### Table of formation energy and net spin moment per atom, crystals that contain iron

Calculations with PBE in VASP gave the formation energy and net spin moment per atom shown here. The set covers 7 crystals that contain iron. The column of mean atomic mass needs no calculation. The formula fixes it.

| crystal | formation energy (eV/atom) | mean atomic mass (u) | net moment per atom (μB) |
|---|---|---|---|
| Mn5FeSn2 (Amm2) | 0.10 | 70.99 | 1.3 |
| Fe2As (P-62m) | −0.07 | 62.20 | 1.0 |
| FeNi3PdPt3 (P-4m2) | −0.12 | 115.45 | 0.8 |
| Na3LiFe4Se8 (P1) | −0.57 | 58.19 | 0.0 |
| CrAl3Fe2 (R32) | −0.13 | 40.77 | 0.0 |
| Lu3FeB7 (Cmcm) | −0.69 | 59.67 | 0.0 |
| CrFeP (Pnma) | −0.61 | 46.27 | 0.0 |

A higher formation energy usually goes with a larger net spin moment per atom in this table. Of all entries, Mn5FeSn2 shows the highest formation energy, 0.10 eV/atom. At the other end is Lu3FeB7, with −0.69 eV/atom.